A comparison of density, formation energy and volume per atom among crystals that contain antimony

The entries of the following table give the density, formation energy and volume per atom of 12 crystals that contain antimony, as computed with PBE in GPAW.

```
crystal	structure	density (g/cm³)	formation energy (eV/atom)	volume per atom (Å³)
NiSb	P6_3/mmc	7.0	0.0452	21.316
Ga4SbAs3	P-43m	5.1	-0.2800	25.472
Mn3Sb	Cu3Au type	8.6	0.0765	13.832
Na2LiSbI6	P4/m	3.9	-0.9004	39.944
Al2In6Sb2As5P	Imm2	5.0	-0.2470	29.069
Ga3InSb4	Pm	5.4	-0.1420	31.416
Ru3Sb	Cu3Au type	11.5	0.2990	15.371
AlIn3Sb4	Pmm2	5.2	-0.1399	34.460
CuAu3Sn2Sb2	P2/m	10.2	-0.0933	23.070
Ga3SbAs2	Pm	5.1	-0.2663	25.936
Na2BiSbSe4	Imma	5.3	-0.6831	26.872
AlSbAs2	P3m1	4.5	-0.0013	27.337
```

Sorting the crystals by volume per atom reveals a general tendency for the density to be lower where the volume per atom is larger. Comparing Ga3InSb4 with Ga4SbAs3 shows a departure from the tendency: Ga3InSb4 has the larger volume per atom (31.416 Å³ versus 25.472 Å³) but the higher density (5.4 g/cm³ versus 5.1 g/cm³). The higher density of Ga3InSb4 compared with Ga4SbAs3 comes from its heavier atoms, with a mean atomic mass of 101.38 u against 78.18 u. This outweighs the larger volume per atom of Ga3InSb4, since density is mean atomic mass divided by volume per atom. Among all entries, the highest density is found for Ru3Sb and the lowest density for Na2LiSbI6, with values of 11.5 g/cm³ and 3.9 g/cm³ respectively. Averaged over the 4 crystals that contain arsenic, the density is 4.9 g/cm³, compared with 7.1 g/cm³ for the others.